**Results: density, band gap and volume per atom for crystals that contain iodine**

The table below lists the density, band gap and volume per atom of 13 crystals that contain iodine, which I calculated with optB88-vdW in SIESTA. Unlike the other columns, the mean atomic mass follows directly from the formula.

| crystal | structure | density (g/cm³) | band gap (eV) | volume per atom (Å³) | mean atomic mass (u) |
|---|---|---|---|---|---|
| LiI | wurtzite | 3.315 | 4.58 | 33.5 | 66.92 |
| BaI2 | R-3m | 4.396 | 3.70 | 49.3 | 130.38 |
| RbPbI2Br | Pmmm | 4.702 | 2.14 | 44.2 | 125.27 |
| MgHgI4 | P-4m2 | 5.005 | 1.83 | 40.5 | 122.08 |
| Tl2ICl | Amm2 | 6.464 | 1.53 | 36.7 | 142.78 |
| Mg4PI5 | P-62m | 3.545 | 1.22 | 35.7 | 76.27 |
| YTaIBr7 | P1 | 4.793 | 1.07 | 33.1 | 95.61 |
| SbTeI | P2_1/c | 5.378 | 0.87 | 38.7 | 125.42 |
| CsGeI2Cl | Pmm2 | 4.324 | 0.79 | 38.0 | 98.96 |
| BiI | C2/m | 6.736 | 0.57 | 41.4 | 167.94 |
| AuP2I | Pmma | 6.448 | 0.00 | 24.8 | 96.45 |
| Cd2AsI | R3m | 5.357 | 0.00 | 33.1 | 106.66 |
| Ni2SI2O | Pmm2 | 5.515 | 0.00 | 21.0 | 69.87 |

On the whole, the volume per atom is larger where the mean atomic mass is higher. An exception is Tl2ICl: its mean atomic mass is higher than that of RbPbI2Br (142.78 u against 125.27 u), yet its volume per atom is smaller (36.7 Å³ against 44.2 Å³). The volume per atom ranges from 21.0 Å³ for Ni2SI2O to 49.3 Å³ for BaI2.